Table of density and volume per atom for crystals that contain cadmium

Calculations with Stillinger-Weber in LAMMPS 22 Jul 2025 gave the density and volume per atom of 15 crystals that contain cadmium. The table shows the results. Unlike the other columns, the mean atomic mass is not computed. It is fixed by the formula.

```
crystal       structure  density (g/cm³)  mean atomic mass (u)  volume per atom (Å³)
Zn2Cd3SeS4          R3m              4.8                    68                  23.2
ZnCd2TeSeS         Pmm2              5.4                    88                  26.9
Cd3Te2S              Cm              5.6                   104                  30.7
Zn2Cd3Te5           R3m              5.8                   111                  31.6
CdTe           wurtzite              5.9                   120                  34.0
Cd7HgSe8             Cm              6.1                   101                  27.7
Zn2Cd3HgSe6          Cm              6.1                    95                  26.0
Cd3Te2Se           C222              6.1                   112                  30.3
CdHgS2             P3m1              6.3                    94                  25.0
ZnCdHg2SeS3        Pmm2              6.4                    94                  24.3
ZnCdHg2Te2S2       P3m1              6.7                   112                  27.8
Cd2Hg3Te4Se          C2              7.2                   142                  32.5
CdHg5Te3S3         P3m1              7.6                   133                  29.1
CdHg3Se4          P-43m              7.6                   129                  28.0
CdHg4Se5          I-4m2              7.8                   131                  28.1
```

The volume per atom and the mean atomic mass tend to rise together. A larger volume per atom usually goes with a higher mean atomic mass. Cd3Te2S and CdHg3Se4 break the pattern. The volume per atom is 30.7 Å³ for Cd3Te2S and 28.0 Å³ for CdHg3Se4. The mean atomic mass is 104 u for Cd3Te2S and 129 u for CdHg3Se4, so that of Cd3Te2S is lower. Calculations of this kind cannot tell whether each crystal can be made. Some of them are known only on paper.